Calculated density, band gap and volume per atom of 18 crystals that contain aluminium. Method AM05, program SIESTA. Mean atomic mass follows from the formula, not from the calculations.

```json
[
  {"crystal": "Al2O3", "structure": "R3m", "density (g/cm³)": 3.7, "band gap (eV)": 4.064, "mean atomic mass (u)": 20.39, "volume per atom (Å³)": 9.17},
  {"crystal": "YAl4N5", "structure": "I4/mmm", "density (g/cm³)": 4.5, "band gap (eV)": 0.506, "mean atomic mass (u)": 26.69, "volume per atom (Å³)": 9.93},
  {"crystal": "AlWO4", "structure": "Cmmm", "density (g/cm³)": 7.6, "band gap (eV)": 0.000, "mean atomic mass (u)": 45.80, "volume per atom (Å³)": 9.96},
  {"crystal": "YAlO3", "structure": "R-3", "density (g/cm³)": 4.8, "band gap (eV)": 4.758, "mean atomic mass (u)": 32.78, "volume per atom (Å³)": 11.28},
  {"crystal": "AlIn3O6", "structure": "R3", "density (g/cm³)": 6.6, "band gap (eV)": 1.543, "mean atomic mass (u)": 46.74, "volume per atom (Å³)": 11.77},
  {"crystal": "AlH3", "structure": "Fd-3m", "density (g/cm³)": 1.0, "band gap (eV)": 2.691, "mean atomic mass (u)": 7.50, "volume per atom (Å³)": 11.92},
  {"crystal": "Al2GaInN4", "structure": "P-4m2", "density (g/cm³)": 5.1, "band gap (eV)": 1.836, "mean atomic mass (u)": 36.82, "volume per atom (Å³)": 11.92},
  {"crystal": "Al2In2CdHgO8", "structure": "Pm", "density (g/cm³)": 6.8, "band gap (eV)": 0.596, "mean atomic mass (u)": 51.76, "volume per atom (Å³)": 12.58},
  {"crystal": "Ba2TaAlO6", "structure": "P4/mmm", "density (g/cm³)": 7.5, "band gap (eV)": 0.801, "mean atomic mass (u)": 57.86, "volume per atom (Å³)": 12.79},
  {"crystal": "Y2AlGaN4", "structure": "I-4", "density (g/cm³)": 5.3, "band gap (eV)": 2.542, "mean atomic mass (u)": 41.32, "volume per atom (Å³)": 12.87},
  {"crystal": "AlRh2", "structure": "I4/mmm", "density (g/cm³)": 9.6, "band gap (eV)": 0.000, "mean atomic mass (u)": 77.60, "volume per atom (Å³)": 13.40},
  {"crystal": "VAlGe", "structure": "Fdd2", "density (g/cm³)": 5.8, "band gap (eV)": 0.000, "mean atomic mass (u)": 50.18, "volume per atom (Å³)": 14.26},
  {"crystal": "Al2W2S5O3", "structure": "Imm2", "density (g/cm³)": 5.8, "band gap (eV)": 0.000, "mean atomic mass (u)": 52.50, "volume per atom (Å³)": 14.99},
  {"crystal": "AlAg3", "structure": "Fm-3m", "density (g/cm³)": 8.9, "band gap (eV)": 0.000, "mean atomic mass (u)": 87.65, "volume per atom (Å³)": 16.40},
  {"crystal": "TiNb2Al", "structure": "P4/mmm", "density (g/cm³)": 6.5, "band gap (eV)": 0.000, "mean atomic mass (u)": 65.17, "volume per atom (Å³)": 16.65},
  {"crystal": "AlGaInAs3", "structure": "P3m1", "density (g/cm³)": 4.8, "band gap (eV)": 0.261, "mean atomic mass (u)": 72.72, "volume per atom (Å³)": 24.94},
  {"crystal": "Al2In3As5", "structure": "I-4m2", "density (g/cm³)": 4.8, "band gap (eV)": 0.400, "mean atomic mass (u)": 77.30, "volume per atom (Å³)": 26.49},
  {"crystal": "Al5InSb6", "structure": "P31m", "density (g/cm³)": 4.4, "band gap (eV)": 0.914, "mean atomic mass (u)": 81.69, "volume per atom (Å³)": 30.50}
]
```

Volume per atom is largest for Al5InSb6 (30.50 Å³) and smallest for Al2O3 (9.17 Å³). Mostly, a crystal with a higher mean atomic mass also has a larger volume per atom. AlWO4 and AlH3 go against this. AlWO4 has the higher mean atomic mass (45.80 u against 7.50 u) but a smaller volume per atom (9.96 Å³ against 11.92 Å³). A further exception: although the mean atomic mass of Ba2TaAlO6 (57.86 u) is higher than that of VAlGe (50.18 u), the volume per atom of Ba2TaAlO6 (12.79 Å³) is smaller than that of VAlGe (14.26 Å³). 6 crystals contain indium. Their mean volume per atom is 19.70 Å³, that of the others 12.80 Å³. Despite close mean atomic mass values of 77.60 u and 77.30 u, AlRh2 and Al2In3As5 differ clearly in volume per atom: 13.40 Å³ and 26.49 Å³.